Computed band gaps, crystals of three elements

The band gaps shown here were calculated for 13 crystals of three elements with ABINIT at the PBEsol level. Mean atomic masses are taken from the formulas, not from the calculations.

```
crystal          band gap (eV)  mean atomic mass (u)
Hf3WO8 (Pmmm)              0.0                  70.6
ZrTaN2 (P-6m2)             0.0                  75.0
Mg7ZnSe8 (Cmmm)            1.0                  54.2
LiGaO2 (R-3m)              4.0                  27.2
MgZnSe2 (R3m)              1.6                  61.9
BSbP2 (P3m1)               0.0                  48.6
YVO4 (I4_1/a)              2.8                  34.0
TaNbSi2 (Pmm2)             0.0                  82.5
Ga5InP6 (R3)               1.2                  54.1
SiGeO4 (I-4)               4.8                  27.5
YVO4 (I4_1/amd)            3.0                  34.0
Mn2AlB2 (Cmmm)             0.0                  31.7
ScAlN2 (P-6m2)             1.7                  25.0
```

Crystals that contain oxygen, 5 in number, average 2.9 eV in band gap, compared with 0.7 eV for the rest. In general, the mean atomic mass decreases as the band gap increases, though not in every case. MgZnSe2 and Mn2AlB2 go against this. MgZnSe2 has the larger band gap (1.6 eV against 0.0 eV), yet its mean atomic mass, 61.9 u, is higher than that of Mn2AlB2, 31.7 u. Measured band gaps are usually larger than those calculated with PBEsol.